For 9 chlorine-doped crystals, the density of states near the Fermi level, change in volume per atom, substitution energy and distance to the site's neighbours shown below come from calculations with PBEsol, run in VASP.

| crystal | crystal structure | defect | DOS within 0.4 eV of the Fermi level (states/eV per atom) | change in volume (%) | substitution energy (eV) | mean distance to neighbours (Å) |
|---|---|---|---|---|---|---|
| ZrHfC2 | R-3m | Cl-doped, cell of 28 atoms | 0.19 | 2.84 | 0.012 | 2.52 |
| PdS | NiAs type | Cl-doped, +2% biaxial strain in the (0001) plane, cell of 36 atoms | 0.60 | 0.36 | 0.215 | 2.67 |
| Zr2InC | P6_3/mmc | Cl-doped, cell of 32 atoms | 0.38 | 1.20 | 0.975 | 2.45 |
| ZrHf2CN2 | P3m1 | Cl-doped, cell of 24 atoms | 0.29 | 2.88 | 2.205 | 2.48 |
| Nb2SnC | P6_3/mmc | Cl-doped, cell of 32 atoms | 0.53 | 2.13 | 3.145 | 2.35 |
| WC | WC type | Cl-doped, cell of 36 atoms | 0.14 | 1.98 | 3.329 | 2.31 |
| Hf2TiN3 | Immm | Cl-doped, cell of 30 atoms | 0.40 | 3.13 | 4.898 | 2.45 |
| TaWN2 | Pmm2 | Cl-doped, cell of 32 atoms | 0.40 | 2.75 | 5.942 | 2.35 |
| WB2 | P6_3/mmc | Cl-doped, cell of 48 atoms | 0.30 | 2.17 | 5.963 | 2.28 |

As a rule, the substitution energy falls as the distance to the site's neighbours rises in this table. The tendency has exceptions, among them Cl-doped Hf2TiN3 and Cl-doped Nb2SnC. Although the distance to the site's neighbours of Cl-doped Hf2TiN3 is larger, at 2.45 Å against 2.35 Å, its substitution energy is higher: 4.898 eV against 3.145 eV. Looking at substitution energy alone, Cl-doped WB2 leads with 5.963 eV, and Cl-doped ZrHfC2 trails with 0.012 eV. Only neutral defects are considered, and the energies count atoms as exchanged with the pure elements.